### Crystals of space group Imm2: calculated mean nearest-neighbour distance and Poisson's ratio

The table below gives the mean nearest-neighbour distance and Poisson's ratio for 12 crystals of space group Imm2, all of them calculated with MACE-MPA-0 in MACE 0.3.16.

| crystal | mean nearest-neighbour distance (Å) | Poisson's ratio |
|---|---|---|
| ScTa2VO8 | 2.00 | 0.30 |
| B3PN2 | 1.68 | 0.27 |
| Al3Co | 2.46 | 0.37 |
| Zn2CdHg2Te5 | 2.75 | 0.32 |
| HfTa2NbO8 | 2.04 | 0.36 |
| Si4Ge5Sn | 2.43 | 0.28 |
| Fe3CoB4 | 1.95 | 0.23 |
| HfNb3O8 | 2.03 | 0.34 |
| AlIn4AsP4 | 2.54 | 0.31 |
| Mg2SiH2O5 | 1.47 | 0.33 |
| Zr2Si3O10 | 1.71 | 0.36 |
| In4AgAu3O8 | 2.11 | 0.35 |

The Poisson's ratio and the mean nearest-neighbour distance show no consistent relation across these crystals. In this set, the Poisson's ratio is highest for Al3Co and lowest for Fe3CoB4, at 0.37 and 0.23 respectively.